Using MACE and MACE-MPA-0, we determined the volume per atom, formation energy and density of 9 crystals of space group Pmma. The table summarizes these results. Unlike the other columns, the mean atomic mass was derived from the formula rather than calculated.

```
crystal,volume per atom (Å³),formation energy (eV/atom),mean atomic mass (u),density (g/cm³)
SrRu2PbO6,12.65,-1.505,59,7.783
GeSn,29.34,0.069,96,5.415
LuHfNO2,13.43,-2.525,80,9.881
ZrHfSi4,16.42,-0.623,64,6.440
BaSrZr2O6,14.94,-3.378,50,5.594
HfSiO4,23.18,-3.151,45,3.230
TiSiO4,20.74,-3.033,23,1.867
TiNbRu2,15.36,-0.476,86,9.265
ZrSiO4,23.72,-3.054,31,2.139
```

Of the crystals listed, GeSn had the largest volume per atom (29.34 Å³) and SrRu2PbO6 the smallest (12.65 Å³). The data showed a general tendency for the density to be lower where the volume per atom was larger.

Against this tendency, the volume per atom of GeSn (29.34 Å³) exceeded that of TiSiO4 (20.74 Å³), while the density of GeSn, at 5.415 g/cm³, was higher than that of TiSiO4, at 1.867 g/cm³. The higher density of GeSn compared with TiSiO4, despite its larger volume per atom, followed from its greater mean atomic mass, 96 u against 23 u. Density equals mean atomic mass over volume per atom, so the heavier atoms more than offset the larger volume. The volume per atom did not vary monotonically down the group in the series TiSiO4 20.74 Å³, ZrSiO4 23.72 Å³, HfSiO4 23.18 Å³.

Calculations of this kind did not establish whether all of these crystals can be made, and some exist only on paper.